The table below gives the mean nearest-neighbour distance and formation energy for 8 crystals that contain gallium. All values were obtained from PET-OMat-S calculations carried out in UPET.

\begin{tabular}{lrrr}
\hline
crystal & structure & mean nearest-neighbour distance (Å) & formation energy (eV/atom) \\
\hline
AlGaInN3 & P2\_1 & 1.960 & -0.64 \\
Al3GaAs2N2 & Fmm2 & 2.106 & -0.49 \\
Ti2AlGa & P4/mmm & 2.812 & -0.44 \\
AlGa2N3 & Immm & 2.084 & -0.43 \\
MnGaNi2 & I4/mmm & 2.525 & -0.31 \\
Al2GaInTe3Se & Immm & 2.856 & -0.25 \\
Cs2RbGa9 & I-4m2 & 2.872 & -0.16 \\
AlGa3 & P-6m2 & 2.909 & 0.05 \\
\hline
\end{tabular}

A larger mean nearest-neighbour distance is, for most of the crystals, accompanied by a higher formation energy. This trend is not without exceptions. Al3GaAs2N2 has a larger mean nearest-neighbour distance than AlGa2N3 (2.106 Å against 2.084 Å), yet its formation energy is lower (-0.49 eV/atom against -0.43 eV/atom).

Among the crystals considered, AlGa3 has the highest formation energy (0.05 eV/atom), whereas AlGaInN3 has the lowest formation energy (-0.64 eV/atom). Averaged over the 3 crystals that contain nitrogen, the formation energy is -0.52 eV/atom, against -0.22 eV/atom for the others.